Below are 10 films with (010) faces with their density of states near the Fermi level and work function. All values come from r2SCAN+rVV10 calculations run in VASP. Structure relaxation was done earlier, with PBE.

```json
[
  {"crystal": "Fe3Co2Ni(010)", "crystal structure": "Cmmm", "film": "11.7 Å", "DOS within 0.2 eV of the Fermi level (states/eV per atom)": 0.765, "work function (eV)": 4.858},
  {"crystal": "WMo(010)", "crystal structure": "Cmmm", "film": "9.0 Å", "DOS within 0.2 eV of the Fermi level (states/eV per atom)": 0.725, "work function (eV)": 4.885},
  {"crystal": "V3Ga(010)", "crystal structure": "Cmmm", "film": "8.3 Å", "DOS within 0.2 eV of the Fermi level (states/eV per atom)": 0.933, "work function (eV)": 4.672},
  {"crystal": "NbWMo(010)", "crystal structure": "–", "film": "9 Å, Mo at the surface", "DOS within 0.2 eV of the Fermi level (states/eV per atom)": 0.794, "work function (eV)": 4.678},
  {"crystal": "ZrHfH4(010)", "crystal structure": "C2/m", "film": "3.5 Å", "DOS within 0.2 eV of the Fermi level (states/eV per atom)": 0.416, "work function (eV)": 2.751},
  {"crystal": "PtSi(010)", "crystal structure": "Pnma", "film": "7.3 Å", "DOS within 0.2 eV of the Fermi level (states/eV per atom)": 0.373, "work function (eV)": 5.014},
  {"crystal": "TaVH(010)", "crystal structure": "Fdd2", "film": "4.5 Å", "DOS within 0.2 eV of the Fermi level (states/eV per atom)": 0.745, "work function (eV)": 4.538},
  {"crystal": "Hf4CN(010)", "crystal structure": "Cmmm", "film": "11.4 Å", "DOS within 0.2 eV of the Fermi level (states/eV per atom)": 0.669, "work function (eV)": 3.600},
  {"crystal": "CuSe2(010)", "crystal structure": "Pnnm", "film": "9.3 Å", "DOS within 0.2 eV of the Fermi level (states/eV per atom)": 0.514, "work function (eV)": 5.327},
  {"crystal": "AlMo3(010)", "crystal structure": "Immm", "film": "8.8 Å", "DOS within 0.2 eV of the Fermi level (states/eV per atom)": 0.805, "work function (eV)": 4.881}
]
```

The density of states near the Fermi level and the work function show no clear relation in this table. The largest work function in the table belongs to CuSe2(010) (5.327 eV), the smallest to ZrHfH4(010) (2.751 eV).